The distance to the site's neighbours and change in volume per atom of 7 point defects in crystals that contain cadmium are listed below. They were computed with the unnamed code, using PBE.

```
crystal      crystal structure                                           defect  mean distance to neighbours (Å)  change in volume (%)
Cd8Au5                   I-43m                       Zn-doped, cell of 26 atoms                           3.0867                  -0.2
CdSe                  wurtzite                       Te-doped, cell of 36 atoms                           2.8223                   1.1
Cd3SeS2                  I-4m2                        P-doped, cell of 30 atoms                           2.5297                  -0.8
CdS                      I-4m2  12.5% Mn, +2% biaxial strain in the (001) plane                           2.4573                  -1.9
CdHg5S6                     Pm                                           10% Al                           2.3312                  -1.0
MgZnCd2S2O2               Amm2                        N-doped, cell of 32 atoms                           1.9791                  -2.9
Zn3CdO4                   P3m1                                         16.7% Al                           1.8983                  -2.6
```

The distance to the site's neighbours is largest for Zn-doped Cd8Au5, with 3.0867 Å. It is smallest for Zn3CdO4 with 16.7% Al, with 1.8983 Å. In most cases, a larger distance to the site's neighbours goes with a larger change in volume per atom. Zn-doped Cd8Au5 does not fit the pattern when set beside Te-doped CdSe. Its distance to the site's neighbours is larger (3.0867 Å against 2.8223 Å). Its change in volume per atom is smaller (-0.2 % against 1.1 %).